## Computed formation energy, minimum direct gap and mean nearest-neighbour distance of crystals that contain oxygen

The data cover 11 crystals that contain oxygen. Their formation energy, minimum direct gap and mean nearest-neighbour distance were computed in VASP 6.6.1 at the rev-vdW-DF2 level.

```
crystal    structure  formation energy (eV/atom)  minimum direct gap (eV)  mean nearest-neighbour distance (Å)
Bi2TeO2          R3m                       -0.75                    0.415                                 2.57
Pb2O3           Cmcm                       -1.13                    1.019                                 2.26
ZnPb3O4           Cm                       -1.14                    0.806                                 2.24
SnPb2O3       P2_1/m                       -1.32                    1.841                                 2.26
Sb2O3          Fd-3m                       -1.47                    3.176                                 2.02
MgGe2SnO4       I4mm                       -1.61                    1.547                                 2.06
CdMoTeO6     P-42_1m                       -1.67                    3.161                                 1.88
InPO3            R3m                       -1.67                    1.099                                 1.69
TaSn2SbO6       Pmm2                       -1.81                    1.181                                 2.04
MoO3            Pnma                       -2.08                    2.632                                 1.77
ScHO2           R-3m                       -2.72                    4.367                                 1.44
```

The largest value of the minimum direct gap is 4.367 eV, for ScHO2. The smallest is 0.415 eV, for Bi2TeO2. In most cases, the crystal with the larger minimum direct gap has the lower formation energy. Some pairs break this pattern. Against the trend, the formation energy of Sb2O3 is higher than that of TaSn2SbO6, at -1.47 eV/atom against -1.81 eV/atom. This holds although the minimum direct gap of Sb2O3 is larger, at 3.176 eV against 1.181 eV. Another exception is the pair of SnPb2O3 and InPO3. SnPb2O3 has the larger minimum direct gap, with 1.841 eV against 1.099 eV. Yet the formation energy of SnPb2O3 is higher, with -1.32 eV/atom against -1.67 eV/atom.